## Data on point defects in crystals that contain nickel: maximum atomic spin moment and density of states near the Fermi level

The table below lists the maximum atomic spin moment and density of states near the Fermi level of 10 point defects in crystals that contain nickel, all calculated with LDA in CP2K 2026.2. The geometries were taken from an earlier relaxation with PBE.

```
crystal     crystal structure                                      defect  max. spin moment of an atom (μB)  DOS within 0.4 eV of the Fermi level (states/eV per atom)
CrNiTe2                 P-3m1                                    16.7% Sb                               0.0                                                       1.40
Fe3CoNi8                 Cmmm  Ni vacancy (site 2 of 3), cell of 23 atoms                               3.1                                                       0.83
NiMoSi           half-Heusler                  As-doped, cell of 24 atoms                               0.0                                                       1.46
MnNiCu2As2             P2_1/m                                      25% Sb                               3.8                                                       0.51
CrNiAs                  P-62m                  Pb-doped, cell of 27 atoms                               0.0                                                       1.49
Zn5Ni4Ag               P4/mmm                                      25% Fe                               2.5                                                       0.46
InNi3Bi                 P-6m2         Ni-on-In antisite, cell of 30 atoms                               0.0                                                       0.89
MnNiP                   P-62m         Mn-on-Ni antisite, cell of 27 atoms                               2.8                                                       0.61
NiAgO2                   R-3m                                      25% Ge                               0.0                                                       0.64
VNiSi                   P-62m                                    16.7% Sb                               0.7                                                       1.00
```

In general, a larger maximum atomic spin moment goes along with a lower density of states near the Fermi level in this set. The tendency does not hold for every pair. VNiSi with 16.7% Sb has the larger maximum atomic spin moment (0.7 μB against 0.0 μB for NiAgO2 with 25% Ge), yet its density of states near the Fermi level of 1.00 states/eV per atom is higher than that of NiAgO2 with 25% Ge, at 0.64 states/eV per atom. A further exception concerns the Ni vacancy in Fe3CoNi8 and Zn5Ni4Ag with 25% Fe: the Ni vacancy in Fe3CoNi8 has the larger maximum atomic spin moment of the two, 3.1 μB against 2.5 μB, yet its density of states near the Fermi level is higher than that of Zn5Ni4Ag with 25% Fe, with 0.83 states/eV per atom compared with 0.46 states/eV per atom. Among the entries, Pb-doped CrNiAs has the highest density of states near the Fermi level at 1.49 states/eV per atom, while Zn5Ni4Ag with 25% Fe has the lowest, at 0.46 states/eV per atom.